Values of mean nearest-neighbour distance, formation energy, density and density of states near the Fermi level for crystals of space group R3m that contain iridium

For 10 crystals of space group R3m that contain iridium, the mean nearest-neighbour distance, formation energy, density and density of states near the Fermi level were computed with PBEsol using VASP 6.6.1, and the results are given in the table.

\begin{tabular}{lrrrr}
\hline
crystal & mean nearest-neighbour distance (Å) & formation energy (eV/atom) & density (g/cm³) & DOS within 0.2 eV of the Fermi level (states/eV per atom) \\
\hline
Al2Cd4AuIr & 2.70 & -0.0592 & 9.603 & 0.361 \\
In2Cd4AgIr & 2.86 & 0.1134 & 10.585 & 0.365 \\
Al2Cd4CuIr & 2.63 & 0.0297 & 8.262 & 0.375 \\
Al2Cd4AgIr & 2.69 & -0.0223 & 8.659 & 0.379 \\
Zn2AuIrGe2 & 2.53 & -0.1256 & 10.456 & 0.402 \\
Ga2Cd4AgIr & 2.71 & 0.0147 & 9.502 & 0.403 \\
AlCu2Ir & 2.46 & -0.2330 & 11.353 & 0.450 \\
Li3Nb2Ir3B & 2.16 & -0.1403 & 11.381 & 0.522 \\
Li3Hf2Ir3B & 2.21 & -0.3959 & 13.160 & 0.637 \\
Cu2PtIr & 2.56 & 0.0449 & 16.187 & 0.934 \\
\hline
\end{tabular}

Across the table, the density of states near the Fermi level is usually higher where the density is higher. Against this tendency, the density of states near the Fermi level of In2Cd4AgIr is lower than that of Ga2Cd4AgIr, 0.365 states/eV per atom as opposed to 0.403 states/eV per atom, even though In2Cd4AgIr has the higher density of the two (10.585 g/cm³ as opposed to 9.502 g/cm³). Along Al2Cd4AgIr 0.379 states/eV per atom, Ga2Cd4AgIr 0.403 states/eV per atom, In2Cd4AgIr 0.365 states/eV per atom, where a single element is exchanged for the one below it in the periodic table, the density of states near the Fermi level follows no uniform direction. The 5 crystals that contain cadmium have a mean density of states near the Fermi level of 0.377 states/eV per atom, compared with 0.589 states/eV per atom for the rest.